Calculated density, net spin moment per atom and mean nearest-neighbour distance for crystals of three elements

The table lists density, net spin moment per atom and mean nearest-neighbour distance for 12 crystals of three elements, calculated with TPSS in VASP. The mean atomic mass depends only on the formula of a crystal and is therefore not part of the calculated results.

| crystal | mean atomic mass (u) | density (g/cm³) | net moment per atom (μB) | mean nearest-neighbour distance (Å) |
|---|---|---|---|---|
| YMn6Ge6 (P6/mmm) | 65.7 | 7.833 | 0.888 | 2.5189 |
| HfVF6 (Fm-3m) | 42.9 | 4.232 | 0.375 | 2.0108 |
| VBeFe2 (Heusler) | 42.9 | 7.024 | 0.218 | 2.3620 |
| MnNi2Sn (Heusler) | 72.8 | 9.008 | 1.012 | 2.5924 |
| Mg2Mn2N (P4/mmm) | 34.5 | 4.051 | 0.000 | 2.1969 |
| FeNiSb (P-62m) | 78.8 | 8.859 | 0.725 | 2.5198 |
| Mn2Hg2N (Cmmm) | 105.0 | 10.017 | 0.000 | 2.3152 |
| CrPbO3 (cubic perovskite) | 61.4 | 8.976 | 0.400 | 2.0816 |
| MnAlCo2 (Heusler) | 49.9 | 7.373 | 1.001 | 2.4447 |
| MnAg2Sn (Heusler) | 97.3 | 8.948 | 1.051 | 2.8630 |
| MnGaCo2 (Heusler) | 60.6 | 8.901 | 1.023 | 2.4493 |
| MnGaNi2 (Heusler) | 60.5 | 8.507 | 1.024 | 2.4849 |

Separating the table into crystals that contain nickel and those that do not gives mean net spin moments per atom of 0.920 μB for the 3 in the first group and 0.551 μB for the rest. In most pairs of crystals, the one with the larger mean nearest-neighbour distance also has the larger net spin moment per atom. A departure from this pattern is seen for FeNiSb and MnGaCo2. Their mean nearest-neighbour distances are 2.5198 Å and 2.4493 Å, so FeNiSb has the larger mean nearest-neighbour distance, but the net spin moments per atom are 0.725 μB and 1.023 μB, so the net spin moment per atom of FeNiSb is smaller.